# Calculated values of effective electron mass, effective hole mass and band gap across crystals that contain germanium

The table below lists the effective electron mass, effective hole mass and band gap of 9 crystals that contain germanium, calculated with PBE in CP2K. These calculations start from structures that had already been relaxed with r2SCAN. The mean atomic mass column is taken from the formula rather than from the calculations. Calculations with PBE generally give band gaps that are smaller than measured.

| crystal | electron mass (mₑ) | hole mass (mₑ) | band gap (eV) | mean atomic mass (u) |
|---|---|---|---|---|
| Si2GeSnS8 (P3) | 0.296 | 1.078 | 0.8 | 42.0 |
| Mg2GeSnO6 (R3) | 0.307 | 1.927 | 3.3 | 33.6 |
| Si2Ge3SnN8 (Pm) | 0.316 | 1.719 | 2.4 | 36.1 |
| Mg2GeSnO6 (Cc) | 0.359 | 4.713 | 2.2 | 33.6 |
| Mg2SiGeO6 (R3) | 0.398 | 2.145 | 4.7 | 24.5 |
| SiGeSnO6 (P1) | 0.482 | 3.518 | 3.1 | 35.0 |
| SiGe3O8 (C2) | 0.501 | 2.645 | 3.9 | 31.2 |
| Si2GeSnO8 (P3) | 0.624 | 2.395 | 3.6 | 31.3 |
| HfSi2GeO8 (P3m1) | 0.631 | 1.746 | 4.1 | 36.3 |

The largest band gap in the table belongs to Mg2SiGeO6, at 4.7 eV, and the smallest to Si2GeSnS8, at 0.8 eV. On the whole, the effective electron mass tends to rise with the band gap. Compare Mg2SiGeO6 with Si2GeSnO8: the former has the larger band gap, at 4.7 eV against 3.6 eV, but its effective electron mass of 0.398 mₑ is smaller than the 0.624 mₑ of Si2GeSnO8. A second departure from the trend is found for Mg2GeSnO6 (R3) and Mg2GeSnO6 (Cc). Although the band gap of Mg2GeSnO6 (R3) is larger (3.3 eV compared with 2.2 eV), its effective electron mass is smaller, at 0.307 mₑ against 0.359 mₑ for Mg2GeSnO6 (Cc). For the 6 entries that contain tin, the mean band gap comes to 2.6 eV. For all other entries it is 4.2 eV.